**Computed band gap and effective electron mass of crystals of space group P4/nmm**

Calculations with WC in FLEUR yield the band gap and effective electron mass for 8 crystals of space group P4/nmm. These values make up the table. The calculations start from structures relaxed with another method, PBEsol. The formula alone fixes the mean atomic mass listed in the table.

\begin{tabular}{lrrr}
\hline
crystal & mean atomic mass (u) & band gap (eV) & electron mass (mₑ) \\
\hline
BaCuSeF & 74.71 & 1.334 & 0.426 \\
CsKS & 68.02 & 2.388 & 0.298 \\
SrBrF & 62.17 & 5.035 & 0.505 \\
KCdP & 60.83 & 0.572 & 0.108 \\
RbLiS & 41.49 & 2.884 & 0.314 \\
NaCuS & 39.53 & 0.341 & 0.106 \\
CaClF & 31.51 & 5.516 & 0.629 \\
KLiS & 26.03 & 3.159 & 0.340 \\
\hline
\end{tabular}

The band gap is largest for CaClF (5.516 eV). It is smallest for NaCuS (0.341 eV). Crystals with a larger band gap tend to have a larger effective electron mass as well.

The tendency does not hold for RbLiS and BaCuSeF. Although the band gap is larger for RbLiS, at 2.884 eV compared with 1.334 eV, its effective electron mass of 0.314 mₑ is smaller than the 0.426 mₑ of BaCuSeF. A mean band gap of 3.962 eV holds for the 3 crystals that contain fluorine. The rest have a mean of 1.869 eV.